### Computed elastic constant C33 and shear modulus of selected crystals that contain magnesium

The table below lists the elastic constant C33 and shear modulus of 19 crystals that contain magnesium, calculated with MACE-MPA-0 in MACE.

```
crystal             C33 (GPa)  shear modulus (GPa)
La2MgSiO6 (R-3)         328.1                 88.0
Mg2Ga3InO8 (R-3m)       287.8                 70.2
Mg2HfSnO6 (R3)          241.2                 75.2
CaMgZr2P4 (P4/mmm)      214.5                 54.1
Ca2MgZn2O5 (R3m)        169.8                 19.9
Li2Mg4CoAu (R-3m)        98.7                 27.2
MgAg6P4 (P-6m2)          97.8                  5.8
MgAl2Ga (I-4m2)          87.5                 19.3
Mg2Zn3CdTe6 (P3m1)       75.2                 15.9
Mg6ZnS7 (I-4m2)          73.8                 20.8
MgHgSe2 (P3m1)           71.0                 15.0
Mg2ZnCdTe4 (R3m)         66.0                 13.4
MgCdS2 (I-42d)           64.2                 16.4
MgTe (wurtzite)          63.9                 12.1
MgHgTeSe (R3m)           63.0                 13.7
SrMgCuBi2 (P3m1)         56.3                  6.2
RbMg2AsSe (I-4m2)        56.1                  6.3
Mg2ZnHgTe4 (I-42m)       48.6                 14.4
RbMg4As2P (P4/mmm)       32.6                 14.4
```

La2MgSiO6 shows the highest shear modulus in the table (88.0 GPa), while the lowest belongs to MgAg6P4 (5.8 GPa). As a rule, though with some exceptions, the crystals with the higher elastic constants C33 also have the higher shear moduli. MgAg6P4 goes against this trend. Its elastic constant C33 is higher than that of Mg2ZnHgTe4, 97.8 GPa against 48.6 GPa. Yet its shear modulus is lower, 5.8 GPa against 14.4 GPa. The 4 crystals that contain oxygen have a mean shear modulus of 63.3 GPa, and the others one of 17.0 GPa.